In this table you will find 10 crystals that contain molybdenum. I computed their densities of states near the Fermi level with SCAN, running VASP. I should add that the structures themselves were relaxed earlier with r2SCAN, not with the method used for these values. Unlike the other values, the mean atomic mass follows from the chemical formula and not from the calculations.

```
crystal    structure  DOS within 0.2 eV of the Fermi level (states/eV per atom)  mean atomic mass (u)
HfMoN2         P-3m1                                                       0.30                  75.6
NbW2Mo            Pm                                                       0.40                 139.1
W6Mo            C2/m                                                       0.44                 171.3
TaWMo2          P2/m                                                       0.38                 139.2
W7Mo            C2/m                                                       0.44                 172.9
VW3MoC4N          Cm                                                       0.15                  76.0
TiMoC2          R-3m                                                       0.32                  42.0
CoMo2         I4/mcm                                                       0.97                  83.6
Hf2MoSi6      I4/mmm                                                       0.32                  69.0
Ta2NbMoC2       P3m1                                                       0.33                  95.8
```

Of the crystals in the table, CoMo2 has the highest density of states near the Fermi level (0.97 states/eV per atom) and VW3MoC4N the lowest (0.15 states/eV per atom). Where the density of states near the Fermi level is higher, the mean atomic mass is mostly higher as well. Compare CoMo2 and TaWMo2. The density of states near the Fermi level is 0.97 states/eV per atom for CoMo2 and 0.38 states/eV per atom for TaWMo2, the mean atomic mass 83.6 u and 139.2 u. Here the crystal with the higher density of states near the Fermi level has the lower mean atomic mass, contrary to the trend.